## Table: maximum atomic spin moment, degree of spin polarisation near the Fermi level and density of states near the Fermi level of crystals that contain cobalt

We ran rSCAN calculations in Quantum ESPRESSO for 7 crystals that contain cobalt. The table gives the resulting maximum atomic spin moment, degree of spin polarisation near the Fermi level and density of states near the Fermi level for each of them. The crystal structures had been relaxed with PBE before these calculations.

```
crystal	structure	max. spin moment of an atom (μB)	degree of spin polarisation (%)	DOS within 0.2 eV of the Fermi level (states/eV per atom)
CoSi	CsCl type	0.978	27	0.273
Hf2CoNi3Si4	C222	1.098	7	0.411
ZrCoH3	Cmcm	1.098	51	0.300
TiCo	CsCl type	1.471	66	0.560
CoRuH3	Cmcm	1.580	65	0.514
CoPt	CsCl type	2.267	75	0.801
FeCo	CsCl type	3.207	12	0.249
```

Of all crystals here, Hf2CoNi3Si4 comes out with the lowest degree of spin polarisation near the Fermi level, 7 %. At the other end is CoPt, with 75 %. In most cases, the crystal with the higher density of states near the Fermi level also has the higher degree of spin polarisation near the Fermi level. This does not hold for Hf2CoNi3Si4 and CoSi. The density of states near the Fermi level of Hf2CoNi3Si4 is higher (0.411 states/eV per atom against 0.273 states/eV per atom), but its degree of spin polarisation near the Fermi level of 7 % is lower than the 27 % of CoSi.